Calculated elastic constant C44 and elastic constant C12 of crystals that contain scandium

Calculations with SevenNet-0 in SevenNet 0.13.0 gave the elastic constant C44 and elastic constant C12 of 8 crystals that contain scandium, which are listed in the table.

```json
[
  {"crystal": "ScGaCdC2", "structure": "P-4m2", "C44 (GPa)": 43, "C12 (GPa)": 159.03},
  {"crystal": "Sc3GaN4", "structure": "R-3m", "C44 (GPa)": 102, "C12 (GPa)": 155.16},
  {"crystal": "Sc2Al3GaIn2O12", "structure": "R3", "C44 (GPa)": 71, "C12 (GPa)": 148.90},
  {"crystal": "ScTiCo4", "structure": "F-43m", "C44 (GPa)": 58, "C12 (GPa)": 143.48},
  {"crystal": "Sc2Al3GaN6", "structure": "P4mm", "C44 (GPa)": 167, "C12 (GPa)": 112.22},
  {"crystal": "LaScAl2O6", "structure": "P-3m1", "C44 (GPa)": 114, "C12 (GPa)": 110.46},
  {"crystal": "La2ScAlO6", "structure": "Fm-3m", "C44 (GPa)": 59, "C12 (GPa)": 104.54},
  {"crystal": "ScAl", "structure": "CsCl type", "C44 (GPa)": 37, "C12 (GPa)": 85.83}
]
```

The elastic constant C12 and the elastic constant C44 showed no evident connection across these crystals. For Sc2Al3GaN6 the elastic constant C12 was 112.22 GPa and the elastic constant C44 167 GPa. For LaScAl2O6 the elastic constant C12 was close, at 110.46 GPa, but the elastic constant C44 was 114 GPa.